Effective hole masses of crystals of space group P3m1

Using GPAW with LDA, effective hole masses were calculated for 12 crystals of space group P3m1. The table gives the results. Before these calculations, all structures had been relaxed using PBEsol. The mean atomic mass is not a calculated result. It follows directly from the formula.

```
crystal,hole mass (mₑ),mean atomic mass (u)
ZnCdSe2,0.17,84
Ga3AlAs4,0.11,67
MgZnSeS,0.38,50
ZnCdSeS,0.26,72
Al6AsP5,0.38,33
ZnHgS2,0.15,83
Ga3AlN4,0.62,37
GaBSbP,0.24,58
YGaN2,3.46,47
AlGa3P4,0.29,45
GaAlN2,0.76,31
ScAlB2N4,0.78,19
```

The mean atomic mass mostly runs against the effective hole mass here, with some exceptions. YGaN2 and Al6AsP5 go against this: YGaN2 has the larger effective hole mass (3.46 mₑ against 0.38 mₑ), yet its mean atomic mass is higher, 47 u against 33 u. Averaged over the 4 crystals that contain nitrogen, the effective hole mass is 1.41 mₑ, against 0.25 mₑ for the rest. Of all entries, YGaN2 has the largest effective hole mass (3.46 mₑ) and Ga3AlAs4 the smallest (0.11 mₑ).